## Computed band gaps for crystals that contain nitrogen

For 7 crystals that contain nitrogen we calculated the band gaps with rSCAN, using VASP. The results are collected in the table below. Structural relaxation had been performed separately, using PBEsol, before the properties were calculated. It should be borne in mind that the mean atomic mass is determined by the formula and not by the calculations.

| crystal | structure | mean atomic mass (u) | band gap (eV) |
|---|---|---|---|
| CrMoN2 | P-6m2 | 43.99 | 0.000 |
| TiNb3N4 | R-3m | 47.83 | 0.000 |
| Sc4InN5 | I4/m | 36.47 | 1.328 |
| GaN | zinc blende | 41.87 | 2.188 |
| ScN | rock salt | 29.48 | 0.282 |
| GaAlN2 | R-3m | 31.18 | 2.625 |
| Zr4CN3 | Pm-3m | 52.37 | 0.000 |

In general, the band gap tends to be smaller where the mean atomic mass is higher. This tendency is not without exceptions. GaN has a higher mean atomic mass than ScN (41.87 u against 29.48 u), yet its band gap is larger (2.188 eV against 0.282 eV).